Films with (11-20) faces: ionisation energy and minimum direct gap

The table lists the ionisation energy and minimum direct gap of 17 films with (11-20) faces, all calculated with PBEsol in SIESTA. No relaxation was performed at this stage. The structures had already been relaxed with PBE.

<table>
<tr><th>crystal</th><th>crystal structure</th><th>film</th><th>ionisation energy (eV)</th><th>minimum direct gap (eV)</th></tr>
<tr><td>BN(11-20)</td><td>wurtzite</td><td>8.9 Å</td><td>6.699</td><td>4.168</td></tr>
<tr><td>Ga4As3P(11-20)</td><td>R3m</td><td>10.1 Å</td><td>4.954</td><td>1.005</td></tr>
<tr><td>Ge(11-20)</td><td>R-3</td><td>12.5 Å, H-capped</td><td>4.301</td><td>0.511</td></tr>
<tr><td>AlGaAsN(11-20)</td><td>P3m1</td><td>7.2 Å</td><td>5.014</td><td>0.505</td></tr>
<tr><td>Al5P3N2(11-20)</td><td>R3m</td><td>3.6 Å</td><td>5.495</td><td>2.016</td></tr>
<tr><td>BeGeAs2(11-20)</td><td>R3m</td><td>3.9 Å</td><td>5.407</td><td>1.363</td></tr>
<tr><td>AlInCdO4(11-20)</td><td>R3m</td><td>5.0 Å</td><td>5.535</td><td>0.907</td></tr>
<tr><td>Ge3C(11-20)</td><td>P6_3mc</td><td>9.1 Å</td><td>4.308</td><td>0.206</td></tr>
<tr><td>AgInTe2(11-20)</td><td>R3m</td><td>4.7 Å</td><td>5.427</td><td>1.546</td></tr>
<tr><td>LiBC(11-20)</td><td>P6_3/mmc</td><td>8.2 Å</td><td>4.544</td><td>1.190</td></tr>
<tr><td>GaInP2(11-20)</td><td>R3m</td><td>4.1 Å</td><td>5.512</td><td>2.052</td></tr>
<tr><td>CsMgCl3(11-20)</td><td>P6_3/mmc</td><td>14.9 Å</td><td>6.515</td><td>4.884</td></tr>
<tr><td>MgZrN2(11-20)</td><td>R-3m</td><td>6.4 Å</td><td>3.750</td><td>1.934</td></tr>
<tr><td>MgTiO3(11-20)</td><td>R-3</td><td>10.2 Å</td><td>6.680</td><td>2.843</td></tr>
<tr><td>SiGe3(11-20)</td><td>R3m</td><td>8.0 Å, H-capped</td><td>4.434</td><td>1.260</td></tr>
<tr><td>ZnAlInO4(11-20)</td><td>R3m</td><td>8.2 Å</td><td>6.029</td><td>1.670</td></tr>
<tr><td>In4P3N(11-20)</td><td>R3m</td><td>4.1 Å</td><td>5.360</td><td>1.662</td></tr>
</table>

The highest ionisation energy belongs to BN(11-20) (6.699 eV) and the lowest to MgZrN2(11-20) (3.750 eV). The minimum direct gap and the ionisation energy broadly go together: crystals whose minimum direct gap is larger mostly have a higher ionisation energy. The tendency fails for MgZrN2(11-20) relative to AlInCdO4(11-20): the minimum direct gap is larger for MgZrN2(11-20) (1.934 eV, as against 0.907 eV), whereas the ionisation energy is lower (3.750 eV, as against 5.535 eV). Dividing the table by whether the crystals contain oxygen gives a mean ionisation energy of 6.081 eV for the 3 that do and 5.123 eV for those that do not.